For 10 crystals of four elements, the minimum direct gaps were calculated with revPBE+D3(BJ), using CP2K. The values are given in the table below. The structures used here were obtained beforehand by relaxation with PBE. Unlike the other columns, the mean atomic mass was not calculated but derived from the formula.

\begin{tabular}{lrrr}
\hline
crystal & structure & mean atomic mass (u) & minimum direct gap (eV) \\
\hline
MgZnIn4O8 & F-43m & 48.4 & 1.51 \\
Sb2AsPO10 & C2 & 36.4 & 2.04 \\
KNaGeF6 & F-43m & 27.6 & 5.73 \\
AlGa2InO6 & Cm & 37.7 & 2.20 \\
AlGaIn2P4 & Cm & 56.3 & 1.03 \\
Cs5SrCaP3 & I-4m2 & 88.5 & 0.29 \\
SrHgTeO & Cmcm & 108.0 & 0.24 \\
AlInAsP & Pmm2 & 61.9 & 0.93 \\
GaInCu2O4 & P-3m1 & 47.0 & 0.95 \\
K5SrCaP3 & I-4m2 & 41.6 & 0.54 \\
\hline
\end{tabular}

For most entries, a higher mean atomic mass is accompanied by a smaller minimum direct gap. AlGaIn2P4 and K5SrCaP3 run against this tendency. Although AlGaIn2P4 has the higher mean atomic mass (56.3 u, compared with 41.6 u for K5SrCaP3), its minimum direct gap of 1.03 eV is larger than the 0.54 eV of K5SrCaP3. For the 3 crystals that contain strontium, the mean minimum direct gap is 0.36 eV. For the remaining crystals it is 2.06 eV.